**Electron affinity and minimum direct gap in a set of sheets that contain selenium**

Here we have 9 sheets that contain selenium, and for each of them the electron affinity and minimum direct gap as calculated with r2SCAN. The calculations were run in VASP 6.6.1. The geometry of each crystal comes from an earlier relaxation with PBE+D3(BJ).

```
crystal,form,electron affinity (eV),minimum direct gap (eV)
GeSn2Se6,2 layers,5.5,0.81
As2Se3,2 layers,4.4,0.96
Sb2Se3,4 layers,4.2,1.05
SnSe2,5 layers,5.3,1.13
ZrSe2,4 layers,5.3,1.33
InSe,"turned 180°, Se over Se",4.4,1.65
WSe2,2 layers,3.7,1.74
HfSe2,2 layers,5.0,1.75
Y2Se3,2 layers,4.7,2.72
```

The electron affinity and the minimum direct gap do not appear to be connected in any evident way here.